### Computed band gap, density of states near the Fermi level and mean nearest-neighbour distance for crystals that contain potassium

We calculated the band gap, density of states near the Fermi level and mean nearest-neighbour distance of 10 crystals that contain potassium with PBEsol, using the unnamed plane-wave code. The results are given in the table.

| crystal | structure | band gap (eV) | DOS within 0.2 eV of the Fermi level (states/eV per atom) | mean nearest-neighbour distance (Å) |
|---|---|---|---|---|
| K2Br3 | R-3c | 0.0 | 1.058 | 3.1996 |
| K2OsBr6 | Fm-3m | 0.0 | 0.520 | 2.7252 |
| KLaTi2Se6 | P4/mmm | 0.0 | 0.327 | 2.6583 |
| KFe2As2 | I4/mmm | 0.0 | 0.834 | 2.5111 |
| KSrHf2O6 | P4/mmm | 0.0 | 0.605 | 2.2263 |
| KBaTa2O6 | Fm-3m | 0.0 | 0.162 | 2.1812 |
| K2NbBiO6 | Pmm2 | 0.0 | 0.247 | 2.1470 |
| KWO3 | cubic perovskite | 0.0 | 0.200 | 2.1203 |
| KYCuO3 | Imm2 | 0.0 | 0.157 | 2.0485 |
| K2TiTeO6 | Amm2 | 0.0 | 0.099 | 2.0362 |

The mean nearest-neighbour distance is largest for K2Br3 and smallest for K2TiTeO6. The density of states near the Fermi level and the mean nearest-neighbour distance tend to rise together. An exception is KFe2As2. Its density of states near the Fermi level is higher than that of K2OsBr6 (0.834 states/eV per atom against 0.520 states/eV per atom), but its mean nearest-neighbour distance is smaller: 2.5111 Å against 2.7252 Å.